We start from a table of 12 crystals that contain oxygen. The columns give the density and mean nearest-neighbour distance, which were obtained from PET-MAD-S 1.6 calculations run in UPET. One column is different: the mean atomic mass is simply taken from the formula of each crystal.

```
crystal            density (g/cm³)  mean nearest-neighbour distance (Å)  mean atomic mass (u)
Cd3HgO4 (Pm-3m)                9.4                                2.371                  75.2
TaPb2AsO6 (Fm-3m)              9.3                                2.175                  76.6
TaNO (C2/m)                    8.7                                1.944                  70.3
ZrHf2TiO8 (Amm2)               7.9                                1.993                  52.0
Zn2Cd3O5 (R-3m)                7.8                                2.235                  54.8
LaGaO3 (Imma)                  7.2                                2.060                  51.3
BaSrZrHfO6 (Pmmm)              6.8                                2.246                  59.1
Ba2CaWO6 (I4/m)                6.7                                2.145                  59.5
KScHf2O6 (Amm2)                6.5                                2.083                  53.7
HfTi3O8 (C222)                 5.2                                1.942                  37.5
Al2Ga2SiO8 (C2/m)              4.5                                1.810                  26.9
KIO3 (P2_1/m)                  3.7                                2.020                  42.8
```

Reading down the mean nearest-neighbour distance column, Cd3HgO4 has the largest value at 2.371 Å, and Al2Ga2SiO8 has the smallest at 1.810 Å. Now compare mean atomic mass with mean nearest-neighbour distance. On the whole, the crystals with a higher mean atomic mass are also the ones whose mean nearest-neighbour distance is larger. A departure from this is found for TaNO and KScHf2O6. Although the mean atomic mass of TaNO is higher (70.3 u versus 53.7 u), its mean nearest-neighbour distance is smaller (1.944 Å versus 2.083 Å).